**Elastic constant C11 and elastic constant C13 of crystals of space group P3m1 that contain sulfur from calculation**

The elastic constant C11 and elastic constant C13 in this table belong to 10 crystals of space group P3m1 that contain sulfur and result from calculations with MACE-MPA-0+D3(BJ) in MACE 0.3.16.

```
crystal     C11 (GPa)  C13 (GPa)
TiSnSeS3       121.91        7.4
In2SeS          71.64        8.3
Hf5SeS9        149.41       10.6
GaIn3Te2S2      50.74       11.6
Sn4TeS7        118.23       12.0
ZrTiSe2S2      129.76       15.4
MgZnCd2S4       82.83       42.9
Zn5CdSe2S4     103.98       43.1
Mg2Zn3HgS6      96.87       44.3
Zn3Hg3SeS5      80.64       44.5
```

In this table the elastic constant C13 does not follow the elastic constant C11 in any clear way. Of all entries, Hf5SeS9 shows the highest elastic constant C11 (149.41 GPa) and GaIn3Te2S2 the lowest (50.74 GPa).